### Density of states near the Fermi level and mean nearest-neighbour distance across crystals of three elements

The table lists the density of states near the Fermi level and mean nearest-neighbour distance of 10 crystals of three elements, calculated with AM05 in SIESTA. Mean atomic mass is set by the formula alone and is not a calculated quantity.

| crystal | DOS within 0.2 eV of the Fermi level (states/eV per atom) | mean nearest-neighbour distance (Å) | mean atomic mass (u) |
|---|---|---|---|
| TaNbC (P3m1) | 0.300 | 2.18 | 95 |
| Cu2AgRh (P4/mmm) | 0.607 | 2.58 | 84 |
| ZnPbSe2 (R-3m) | 0.030 | 2.79 | 108 |
| TiCo4Mo (F-43m) | 1.705 | 2.43 | 63 |
| LaAl3Ag (I4mm) | 0.269 | 2.69 | 66 |
| InAlSb2 (Cm) | 0.407 | 2.84 | 96 |
| Ti4CN3 (Cmmm) | 0.350 | 2.11 | 31 |
| TiNbCu6 (Pmm2) | 0.486 | 2.50 | 65 |
| BaWO3 (cubic perovskite) | 0.327 | 2.18 | 74 |
| MgSiAs2 (P3m1) | 0.204 | 2.40 | 51 |

For these crystals, knowing the mean atomic mass says little about the density of states near the Fermi level.